### Results for point defects in crystals that contain nitrogen: defect formation energy and maximum shift of a host atom

This table covers 13 point defects in crystals that contain nitrogen. The defect formation energy and maximum shift of a host atom shown for each were computed with PBE, and the runs were done in VASP.

| crystal | crystal structure | defect | defect formation energy (eV) | max. shift of a host atom (Å) |
|---|---|---|---|---|
| Sc5InN6 | P2/m | Sc vacancy (site 1 of 3), cell of 23 atoms | 9.202 | 0.140 |
| ScGaN2 | R-3m | Sc vacancy, cell of 27 atoms | 8.149 | 0.119 |
| BN | wurtzite | B vacancy, cell of 35 atoms | 5.352 | 0.152 |
| Hf4CN3 | Pm-3m | N interstitial, cell of 33 atoms | 3.175 | 0.220 |
| ZrTiN2 | P-6m2 | N vacancy, cell of 35 atoms | 2.784 | 0.153 |
| WMoN2 | P6_3/mmc | O interstitial, cell of 33 atoms | 2.711 | 0.318 |
| AlIn7N8 | P-42m | Al interstitial, cell of 33 atoms | 2.025 | 0.269 |
| NbW2CN2 | P3m1 | N vacancy (next to 6 W), cell of 23 atoms | 1.809 | 0.029 |
| AlGa5P2N4 | P3m1 | N interstitial, cell of 37 atoms | 1.783 | 0.553 |
| TaNbCN | R3m | N vacancy, cell of 27 atoms | 1.246 | 0.063 |
| Ba3N | P6_3/mcm | N vacancy, cell of 23 atoms | 0.543 | 0.238 |
| CrWMo2N4 | P-3m1 | Mo-on-Cr antisite, cell of 32 atoms | 0.466 | 0.054 |
| ScAlGa2N4 | P3m1 | Al-on-Ga antisite (site 1 of 2), cell of 32 atoms | -1.806 | 0.056 |

Sorting the crystals by defect formation energy does not put them in any recognizable order of maximum shift of a host atom. With almost equal defect formation energy (1.809 eV for the N vacancy in NbW2CN2, 1.783 eV for the N interstitial in AlGa5P2N4), these two still differ clearly in maximum shift of a host atom: 0.029 Å against 0.553 Å. Of all the crystals listed, the N interstitial in AlGa5P2N4 has the largest maximum shift of a host atom (0.553 Å) and the N vacancy in NbW2CN2 the smallest (0.029 Å). Defects are taken as neutral, and atoms removed or added are exchanged with the pure elements.